**Computed volume per atom, refractive index and birefringence in crystals that contain chlorine**

Below are 12 crystals that contain chlorine. Their volume per atom, refractive index and birefringence come from PBE calculations run in VASP 6.6.1.

| crystal | structure | volume per atom (Å³) | long-wavelength refractive index | birefringence, extraordinary less ordinary index |
|---|---|---|---|---|
| BaBrCl | P4/nmm | 33.1 | 1.84 | 0.0244 |
| Cs2Ca2BrCl5 | I4/mmm | 33.6 | 1.66 | 0.0066 |
| Na3LiBrCl3 | R3m | 29.1 | 1.49 | 0.0020 |
| AgCl | CsCl type | 20.1 | 2.40 | 0.0000 |
| LiCl | CsCl type | 17.6 | 1.76 | 0.0000 |
| K3BrCl2 | P-3m1 | 29.9 | 1.62 | 0.0000 |
| Ca3PCl3 | Pm-3m | 26.6 | 2.09 | 0.0000 |
| Na3LiCl4 | P-43m | 27.8 | 1.47 | 0.0000 |
| Na4BrCl3 | I4/mmm | 24.1 | 1.60 | -0.0003 |
| LiAgCl2 | P4/mmm | 20.4 | 1.99 | -0.0003 |
| SrMgCl4 | R-3m | 25.3 | 1.76 | -0.0142 |
| CaClF | P6_3/mmc | 18.7 | 1.71 | -0.0147 |

Crystals with a larger volume per atom mostly have a higher birefringence as well, though not in every case. Compare SrMgCl4 and LiCl: the volume per atom is 25.3 Å³ for SrMgCl4 and 17.6 Å³ for LiCl, while the birefringence is -0.0142 and 0.0000. So here the larger volume per atom goes with the lower birefringence. The volume per atom is largest for Cs2Ca2BrCl5 (33.6 Å³) and smallest for LiCl (17.6 Å³). For BaBrCl the volume per atom is 33.1 Å³ and the birefringence 0.0244. For Cs2Ca2BrCl5 the volume per atom is about the same, 33.6 Å³, but the birefringence is 0.0066.